### Crystals of space group P3m1: formation energies

Values of formation energies for 9 crystals of space group P3m1 follow. They were calculated with PBE+D3(BJ) in VASP. Unlike the other columns, the mean atomic mass is taken from the formula.

```
crystal      formation energy (eV/atom)  mean atomic mass (u)
BiAsTe2                         -0.0881                   135
AuSbPI                           0.0996                   119
TiSn2Te3Se3                     -0.4124                   101
Al2B2SbN3                       -0.5263                    30
ScTaTe2O2                       -1.5548                    86
Zr2W2Se5S3                      -0.9238                    87
Sn4Te3SeS4                      -0.2846                    89
Al8Se7S                         -0.6832                    50
Pd3TeSe5                        -0.3051                    94
```

Of all entries, AuSbPI has the highest formation energy and ScTaTe2O2 the lowest formation energy, at 0.0996 eV/atom and -1.5548 eV/atom. A higher mean atomic mass tends to go with a higher formation energy, with some exceptions. Compared with Sn4Te3SeS4, TiSn2Te3Se3 has the higher mean atomic mass (101 u against 89 u), yet its formation energy of -0.4124 eV/atom is lower than the -0.2846 eV/atom of Sn4Te3SeS4. The tendency fails for ScTaTe2O2 and Al2B2SbN3 too: although the mean atomic mass of ScTaTe2O2 (86 u) is higher than that of Al2B2SbN3 (30 u), its formation energy (-1.5548 eV/atom) is lower than that of Al2B2SbN3 (-0.5263 eV/atom).